Table of ionisation energy, electron affinity and net spin moment per atom for films with (100) faces

The table below lists 8 films with (100) faces with their ionisation energy, electron affinity and net spin moment per atom, all calculated with PBEsol in the unnamed code.

| crystal | crystal structure | film | ionisation energy (eV) | electron affinity (eV) | net moment per atom (μB) |
|---|---|---|---|---|---|
| V2CuO6(100) | P-1 | 13.8 Å | 6.72 | 6.26 | 0.1 |
| CeYAg2Se4(100) | C2/m | 12.3 Å | 3.82 | 3.78 | 0.1 |
| Sr2HfRuO6(100) | I4/m | 5.6 Å | 4.03 | 3.94 | 0.2 |
| Li2VAlO4(100) | Pmmn | 10.1 Å | 2.49 | 2.40 | 0.2 |
| NbVO4(100) | Imm2 | 3.9 Å | 3.98 | 3.96 | 0.3 |
| TiCrO4(100) | Pmn2_1 | 8.7 Å | 5.33 | 5.30 | 0.3 |
| K4IrO4(100) | I4/m | 15.6 Å | 1.51 | 1.39 | 0.3 |
| Sr2Fe2Se2OF2(100) | I4/mmm | 4.0 Å | 4.29 | 4.21 | 0.9 |

There is a tendency for the electron affinity to be larger where the ionisation energy is higher. Compare Sr2HfRuO6(100) with NbVO4(100): at 4.03 eV against 3.98 eV, the ionisation energy of Sr2HfRuO6(100) is higher, while its electron affinity of 3.94 eV is smaller than the 3.96 eV of NbVO4(100).